The bulk moduli of crystals that contain nitrogen

For this report I calculated the bulk moduli of 7 crystals that contain nitrogen, using r2SCAN+D4 in the unnamed plane-wave code, and the results are gathered in the table below. The mean atomic mass is fixed by the formula, so it is not one of the calculated results.

```
crystal,structure,bulk modulus (GPa),mean atomic mass (u)
Be3N2,Ia-3,229,11.0
Ti4AlN3,P6_3/mmc,215,32.6
NbN,rock salt,327,53.5
InN,wurtzite,143,64.4
LaN,rock salt,133,76.5
CeN,rock salt,124,77.1
TbN,rock salt,156,86.5
```

In most cases a higher mean atomic mass goes with a lower bulk modulus. TbN and LaN are a case where the tendency fails, since TbN has the higher mean atomic mass (86.5 u compared with 76.5 u) but a bulk modulus that is higher (156 GPa compared with 133 GPa). Looking at the bulk modulus, the two ends of the range are NbN at 327 GPa and CeN at 124 GPa.